## Crystals that contain silver and their volume per atom and density

We calculated the volume per atom and density of 10 crystals that contain silver with PBE+D3(BJ), using CP2K, and collected the results in the table. Unlike the other columns, the mean atomic mass comes from the chemical formula, not from the calculations.

| crystal | volume per atom (Å³) | mean atomic mass (u) | density (g/cm³) |
|---|---|---|---|
| AgAuSe (Fddd) | 22.37 | 127.9 | 9.5 |
| AgPb4 (Ccce) | 28.96 | 187.3 | 10.7 |
| Ag2Pb (P6/mmm) | 21.49 | 141.0 | 10.9 |
| In2CuAg5 (Pm) | 17.33 | 104.1 | 10.0 |
| MgAg2GeS4 (I-4) | 22.24 | 55.1 | 4.1 |
| CuAg5Sn2 (Pm) | 17.92 | 105.0 | 9.7 |
| K5AgSe3 (P-62m) | 35.05 | 60.0 | 2.8 |
| NaAg3Cl4 (Pm-3m) | 21.31 | 61.1 | 4.8 |
| InAg3O2 (R-3m) | 19.03 | 78.4 | 6.8 |
| AlCu5AgSn (R3m) | 14.06 | 71.4 | 8.4 |

Start with the extremes: the volume per atom is largest for K5AgSe3, at 35.05 Å³, and smallest for AlCu5AgSn, at 14.06 Å³. Compare the density and volume per atom columns: no clear pattern links them. In g/cm³, density is 1.6605 times the mean atomic mass in u divided by the volume per atom in Å³.